Band gaps for a set of crystals that contain germanium

LAK calculations in VASP gave the band gaps listed here for 13 crystals that contain germanium. Before these calculations, the structures were relaxed using PBE+D3(BJ). Unlike the other columns, the mean atomic mass is fixed by the formula.

\begin{tabular}{lrrr}
\hline
crystal & structure & mean atomic mass (u) & band gap (eV) \\
\hline
GeSnCO & P3m1 & 55 & 0.000 \\
GePbCO & P3m1 & 77 & 0.000 \\
ZrGePb2O6 & Pmm2 & 67 & 2.967 \\
MgGeO2 & P4mm & 32 & 1.881 \\
Ge2CO2 & I-4m2 & 38 & 2.114 \\
GeSn2Se6 & P-31m & 87 & 0.700 \\
ZrGePb2O6 & I4mm & 67 & 3.301 \\
BaGeCO & P3m1 & 59 & 0.937 \\
Al2GePbO6 & P-3m1 & 43 & 0.000 \\
SrGeCO & P3m1 & 47 & 1.395 \\
CdGeI4 & Pm & 115 & 2.260 \\
ZrGePb2O6 & Amm2 & 67 & 2.850 \\
HgGeN2 & P-6m2 & 75 & 0.000 \\
\hline
\end{tabular}

Mean band gap: 3.039 eV for the 3 crystals that contain zirconium, 0.929 eV for the rest. The mean atomic mass does not follow the band gap in any clear way here.